### Shear modulus, volume per atom, formation energy and elastic constant C44 across crystals that contain antimony

For each of 12 crystals that contain antimony, we calculated the shear modulus, volume per atom, formation energy and elastic constant C44 with PET-OMat-S, using UPET 0.3.1. Calculations of this kind do not show whether all of these crystals can be made, and some of them exist only on paper.

<table>
<tr><th>crystal</th><th>structure</th><th>shear modulus (GPa)</th><th>volume per atom (Å³)</th><th>formation energy (eV/atom)</th><th>C44 (GPa)</th></tr>
<tr><td>InCu2BiSb2</td><td>R3m</td><td>10.64</td><td>24.2</td><td>0.0696</td><td>11</td></tr>
<tr><td>GaIn7Sb7As</td><td>R3m</td><td>17.11</td><td>34.9</td><td>−0.1177</td><td>15</td></tr>
<tr><td>In2SbAs</td><td>P3m1</td><td>20.18</td><td>33.1</td><td>−0.1508</td><td>17</td></tr>
<tr><td>Al3GaIn2Sb6</td><td>P3m1</td><td>23.26</td><td>32.3</td><td>−0.1142</td><td>20</td></tr>
<tr><td>Al2InSb3</td><td>P3m1</td><td>22.69</td><td>32.2</td><td>−0.1184</td><td>21</td></tr>
<tr><td>Al2In5Sb2P5</td><td>R3m</td><td>27.86</td><td>27.3</td><td>−0.2202</td><td>25</td></tr>
<tr><td>In2SbP</td><td>P-4m2</td><td>23.89</td><td>31.3</td><td>−0.1261</td><td>30</td></tr>
<tr><td>VRuSb</td><td>half-Heusler</td><td>38.08</td><td>18.4</td><td>−0.2044</td><td>34</td></tr>
<tr><td>InAu2PdSb</td><td>P3m1</td><td>10.38</td><td>22.4</td><td>−0.1407</td><td>34</td></tr>
<tr><td>Ga2SbP</td><td>P-4m2</td><td>36.05</td><td>25.2</td><td>−0.2120</td><td>43</td></tr>
<tr><td>NbFeSb</td><td>half-Heusler</td><td>88.34</td><td>17.7</td><td>−0.3263</td><td>70</td></tr>
<tr><td>B4SbAsP2</td><td>R3m</td><td>111.90</td><td>13.9</td><td>−0.0055</td><td>104</td></tr>
</table>

In this set, a larger volume per atom generally comes with a lower elastic constant C44, although the relation is not strict. Compare Al2InSb3 and InCu2BiSb2. The volume per atom of Al2InSb3 (32.2 Å³) is larger than that of InCu2BiSb2 (24.2 Å³), but the elastic constant C44 of Al2InSb3 (21 GPa) is higher than that of InCu2BiSb2 (11 GPa). Averaged over the 8 crystals that contain indium, the elastic constant C44 is 22 GPa. For the remaining crystals the mean is 63 GPa.